# Films that contain lead: band gap, ionisation energy and electron affinity

Band gap, ionisation energy and electron affinity of 7 films that contain lead, from r2SCAN+rVV10 calculations in VASP. The structures used had been relaxed with PBE.

| crystal | crystal structure | film | band gap (eV) | ionisation energy (eV) | electron affinity (eV) |
|---|---|---|---|---|---|
| LiPbIO(010) | C2/m | 10.1 Å | 2.975 | 5.96 | 2.99 |
| SnPbSeS(11-20) | R3m | 4.3 Å | 1.617 | 4.93 | 3.31 |
| Pb2SeS(11-20) | R-3m | 8.6 Å | 1.522 | 4.92 | 3.40 |
| SnPb4SeS4(100) | I4mm | 8.5 Å | 1.402 | 4.79 | 3.39 |
| Pb5TeS4(110) | C2/m | 8.2 Å | 1.387 | 4.83 | 3.45 |
| PbTe(001) | rock salt | 9.8 Å | 1.102 | 4.78 | 3.68 |
| Si3Pb2C5(100) | C2 | 15.0 Å | 1.052 | 4.17 | 3.12 |

Band gap and ionisation energy tend to rise together in this table. Against the trend, SnPb4SeS4(100) has a larger band gap than Pb5TeS4(110), 1.402 eV against 1.387 eV, while its ionisation energy of 4.79 eV is lower than the 4.83 eV of Pb5TeS4(110). Ionisation energy is highest for LiPbIO(010) (5.96 eV) and lowest for Si3Pb2C5(100) (4.17 eV).